The table lists the lattice parameter a, density and minimum direct gap of 10 crystals of space group Pnma. All values were calculated with r2SCAN+D3(BJ) in GPAW.

| crystal | a (Å) | density (g/cm³) | minimum direct gap (eV) |
|---|---|---|---|
| SbSeI | 8.839 | 5.7 | 1.72 |
| BaI2 | 8.929 | 5.1 | 3.76 |
| BiSeI | 8.800 | 6.9 | 1.89 |
| BaCl2 | 7.844 | 4.0 | 5.52 |
| SbSI | 8.639 | 5.2 | 2.01 |
| ScHO2 | 10.274 | 3.3 | 5.30 |
| AsSI | 8.510 | 4.7 | 1.83 |
| SeC | 7.992 | 2.9 | 2.64 |
| BiSI | 8.600 | 6.6 | 2.14 |
| BiSCl | 7.809 | 6.0 | 2.24 |

In this table, knowing the minimum direct gap does not tell us much about the lattice parameter a. ScHO2 has the largest lattice parameter a in the table, 10.274 Å. The smallest lattice parameter a belongs to BiSCl, with 7.809 Å.